**The volumes per atom of crystals of space group I4/mmm**

Using vdW-DF-C09 in SIESTA 5.4.2, I worked out the volumes per atom for 7 crystals of space group I4/mmm, and these calculated values make up the table below. The mean atomic mass is fixed by the formula, so it is not one of the calculated results.

<table>
<tr><th>crystal</th><th>volume per atom (Å³)</th><th>mean atomic mass (u)</th></tr>
<tr><td>BaAl4</td><td>23.249</td><td>49.1</td></tr>
<tr><td>CaGe4S5</td><td>20.467</td><td>49.1</td></tr>
<tr><td>Ba2La2CuO6</td><td>16.649</td><td>64.7</td></tr>
<tr><td>Ba2SnO4</td><td>16.578</td><td>65.3</td></tr>
<tr><td>Ge5Te4S</td><td>25.665</td><td>90.6</td></tr>
<tr><td>Sn5Te4S</td><td>30.603</td><td>113.6</td></tr>
<tr><td>Pb5Te4S</td><td>32.456</td><td>157.8</td></tr>
</table>

On the whole, crystals with a higher mean atomic mass also have a larger volume per atom, although the pattern is not perfect. Ba2SnO4 goes against this. Its mean atomic mass is higher than that of BaAl4 (65.3 u against 49.1 u), yet its volume per atom is smaller (16.578 Å³ against 23.249 Å³). In the series Ge5Te4S 25.665 Å³, Sn5Te4S 30.603 Å³, Pb5Te4S 32.456 Å³, only one element changes, moving down its group, and the volume per atom rises at each step.